The minimum optical phonon frequency, minimum direct gap and density shown below for 9 crystals of space group Cmmm were calculated with r2SCAN+rVV10, with every run done in the unnamed plane-wave code.

| crystal | min. optical phonon at Γ (cm⁻¹) | minimum direct gap (eV) | density (g/cm³) |
|---|---|---|---|
| ZrTi2Pb3O9 | -183.63 | 2.47 | 8.20 |
| Sn3PbO8 | 92.21 | 0.92 | 7.68 |
| Ge3PbO8 | 96.41 | 1.11 | 7.42 |
| CaZr2PbO6 | -113.29 | 3.39 | 6.42 |
| SnSiO4 | 144.24 | 3.07 | 5.96 |
| SrCaZr2O6 | -110.62 | 3.90 | 5.00 |
| SiCO4 | -712.35 | 2.79 | 3.87 |
| RbKAl2F8 | -36.58 | 8.27 | 3.50 |
| RbKAl2H8 | 40.29 | 3.12 | 2.18 |

We see no consistent pattern linking minimum optical phonon frequency to minimum direct gap among these crystals. SnSiO4 has the highest minimum optical phonon frequency in the set, at 144.24 cm⁻¹, while the lowest minimum optical phonon frequency belongs to SiCO4, at -712.35 cm⁻¹.

A negative value in this table stands for an imaginary phonon frequency. An imaginary frequency means that the structure is not stable in this form.